Here you will find calculated values of the distance to the site's neighbours and maximum gap near the Fermi level for 9 point defects in crystals that contain hafnium. The calculations were done with PBE in Quantum ESPRESSO 7.5.

```
crystal    crystal structure                      defect  mean distance to neighbours (Å)  max. gap near the Fermi level (eV)
HfSn3O8                 P2/m                     12.5% N                           2.1403                               0.712
HfWO5                   Pmma  Ta-doped, cell of 28 atoms                           1.9846                               0.832
HfTiO4                  Pmma                     12.5% N                           2.1082                               1.172
Zr3HfO8                 Immm  Pd-doped, cell of 24 atoms                           2.0666                               1.605
SrHfO3                I4/mcm  Ni-doped, cell of 40 atoms                           1.9688                               2.787
HfSi2SnO8              I-4m2  Sc-doped, cell of 48 atoms                           2.2378                               2.787
ZrHf2TiO8              I-42m  Sc-doped, cell of 48 atoms                           2.2470                               3.340
Hf3TiO8                P-43m  Ta-doped, cell of 48 atoms                           1.8959                               3.487
HfO2                P4_2/nmc                      25% Sc                           2.2231                               3.774
```

The distance to the site's neighbours ranges from 1.8959 Å for Ta-doped Hf3TiO8 to 2.2470 Å for Sc-doped ZrHf2TiO8. In this table, the maximum gap near the Fermi level and the distance to the site's neighbours show no clear relation to each other.